Calculated values of effective electron mass, mean nearest-neighbour distance and band gap for crystals that contain oxygen

The following table contains calculated effective electron mass, mean nearest-neighbour distance and band gap for 16 crystals that contain oxygen. The calculations were done with PBE in the unnamed plane-wave code.

| crystal | electron mass (mₑ) | mean nearest-neighbour distance (Å) | band gap (eV) |
|---|---|---|---|
| BaSrO2 (R-3m) | 0.53 | 2.67 | 2.685 |
| Ba3Zr2HfO9 (P4/mmm) | 0.53 | 2.28 | 3.243 |
| Sr2ZrPbO6 (P4/mmm) | 0.21 | 2.27 | 0.630 |
| BaCaHf2O6 (P4/mmm) | 0.50 | 2.25 | 3.655 |
| La2Y2Sc2O9 (P3m1) | 1.62 | 2.25 | 2.790 |
| CaZrO3 (cubic perovskite) | 0.53 | 2.24 | 3.312 |
| Ba3Nb2MnO9 (P-3m1) | 0.63 | 2.18 | 0.551 |
| SrSn2PbO6 (P4mm) | 0.22 | 2.18 | 0.979 |
| BaLiBiTeO6 (F-43m) | 0.31 | 2.14 | 1.568 |
| GeSnO2 (Imma) | 0.36 | 2.13 | 0.846 |
| MgSc2PbO6 (P-6m2) | 0.60 | 2.06 | 0.948 |
| InHO (Fddd) | 0.50 | 2.05 | 2.003 |
| AlGaO3 (I4/mcm) | 0.16 | 1.90 | 0.576 |
| HfWO5 (Pmm2) | 0.66 | 1.89 | 1.133 |
| ZrHfGe2O8 (Pm) | 0.69 | 1.85 | 3.696 |
| LaGdV2O8 (I-4m2) | 1.17 | 1.84 | 2.970 |

The mean nearest-neighbour distance and the effective electron mass do not appear to be related in any clear way here.